Each row of the table is one of 10 crystals with the cubic perovskite structure that contain oxygen. The columns give the maximum atomic spin moment, density, mean nearest-neighbour distance and degree of spin polarisation near the Fermi level from PBEsol calculations. VASP 6.6.1 was used for all of them.

| crystal | max. spin moment of an atom (μB) | density (g/cm³) | mean nearest-neighbour distance (Å) | degree of spin polarisation (%) |
|---|---|---|---|---|
| InCoO3 | 1.3 | 7.3 | 2.0036 | 71 |
| NdVO3 | 3.2 | 7.3 | 2.0598 | 74 |
| NdIrO3 | 3.1 | 10.4 | 2.1388 | 74 |
| CrPbO3 | 1.9 | 9.1 | 2.0726 | 99 |
| SmAgO3 | 5.3 | 8.0 | 2.1626 | 91 |
| CaFeO3 | 2.7 | 4.6 | 2.0190 | 34 |
| PrGaO3 | 1.9 | 7.6 | 2.0755 | 100 |
| AlCoO3 | 0.7 | 4.7 | 1.9545 | 62 |
| LaCoO3 | 1.2 | 7.6 | 2.0451 | 79 |
| NdMnO3 | 3.1 | 7.6 | 2.0507 | 86 |

The range of the mean nearest-neighbour distance runs from 1.9545 Å for AlCoO3 to 2.1626 Å for SmAgO3. The mean nearest-neighbour distance and the density tend to go together. A larger mean nearest-neighbour distance mostly comes with a higher density. Compare NdVO3 with LaCoO3. The mean nearest-neighbour distance of NdVO3 is larger, 2.0598 Å against 2.0451 Å. But the density of NdVO3 is lower, 7.3 g/cm³ against 7.6 g/cm³.